# Table: mean nearest-neighbour distance and density for crystals that contain silicon

Using VASP 6.6.1 at the LAK level, we have calculated the mean nearest-neighbour distance and density of 8 crystals that contain silicon, and the table below sets them side by side. The mean atomic mass comes straight from the formula. It is not an output of the calculations.

| crystal | structure | mean atomic mass (u) | mean nearest-neighbour distance (Å) | density (g/cm³) |
|---|---|---|---|---|
| SiGeO4 | I-4 | 27 | 1.6436 | 3.0 |
| SiC | Pmma | 20 | 1.7667 | 3.1 |
| TiMoSiC3 | P3m1 | 35 | 1.9625 | 4.6 |
| V3Si | Pm-3n | 45 | 2.4376 | 5.7 |
| Si3Sn | P3m1 | 51 | 2.4381 | 3.5 |
| Hf2Ni2Si3Ge | Pm | 79 | 2.4585 | 8.4 |
| Zr2Ni2Si3Ge | Pm | 57 | 2.4697 | 6.0 |
| TiTaSiGe | Pm | 82 | 2.5478 | 8.6 |

A rough rule holds in this set. A higher density tends to come with a larger mean nearest-neighbour distance. Treat it as a tendency only. Not every pair follows the trend. For TiMoSiC3 the density is 4.6 g/cm³ and the mean nearest-neighbour distance is 1.9625 Å. For Si3Sn they are 3.5 g/cm³ and 2.4381 Å. So TiMoSiC3 has the higher density, but its mean nearest-neighbour distance is smaller.